Densities of states near the Fermi level for a set of crystals that contain tellurium

For 8 crystals that contain tellurium, the densities of states near the Fermi level given here were calculated with PBEsol, using Quantum ESPRESSO. The mean atomic mass in the table is not a result of the calculations but follows directly from the chemical formula.

| crystal | structure | mean atomic mass (u) | DOS within 0.2 eV of the Fermi level (states/eV per atom) |
|---|---|---|---|
| Li2Sb2Te3O3 | R3 | 68.82 | 0.1 |
| ScZn2Te3H | P-6m2 | 79.93 | 0.2 |
| ScAlTe2H2 | Pmm2 | 54.86 | 0.2 |
| Pt3TeSe4S | Cm | 117.86 | 0.3 |
| GaTe | rock salt | 98.66 | 0.4 |
| PtTe2 | CdI2 type | 150.09 | 0.4 |
| ZnCdCuTe3 | Imm2 | 104.02 | 0.4 |
| HgTe | rock salt | 164.09 | 0.6 |

Crystals with a higher density of states near the Fermi level tend, on the whole, to have a higher mean atomic mass as well. An exception is GaTe compared with Pt3TeSe4S: its density of states near the Fermi level is higher, 0.4 states/eV per atom against 0.3 states/eV per atom, yet its mean atomic mass, 98.66 u, is lower than the 117.86 u of Pt3TeSe4S. The highest density of states near the Fermi level in the table belongs to HgTe (0.6 states/eV per atom), the lowest to Li2Sb2Te3O3 (0.1 states/eV per atom).